Below are 7 crystals of space group P3m1 with their volume per atom and c-axis Drude plasma energy. All values are calculated, with PBE in VASP. PBE usually gives volumes slightly larger than measured, and so densities slightly too low.

| crystal | volume per atom (Å³) | c-axis Drude plasma energy (eV) |
|---|---|---|
| Co2CuAg | 13.0 | 5.463 |
| AlNiCu | 12.6 | 6.700 |
| Zr2HfCN2 | 12.3 | 6.668 |
| NiCuRu | 12.4 | 4.996 |
| NiAg2Pt | 15.6 | 4.561 |
| ZrWN | 14.1 | 5.215 |
| Ga3CoCu | 14.6 | 3.504 |

The volume per atom ranges from 12.3 Å³ for Zr2HfCN2 to 15.6 Å³ for NiAg2Pt. As a rule, the c-axis Drude plasma energy falls as the volume per atom rises in this table, though not in every case. One deviation concerns Co2CuAg and NiCuRu: with 13.0 Å³ against 12.4 Å³, Co2CuAg has the larger volume per atom, yet its c-axis Drude plasma energy, 5.463 eV, is higher than the 4.996 eV of NiCuRu.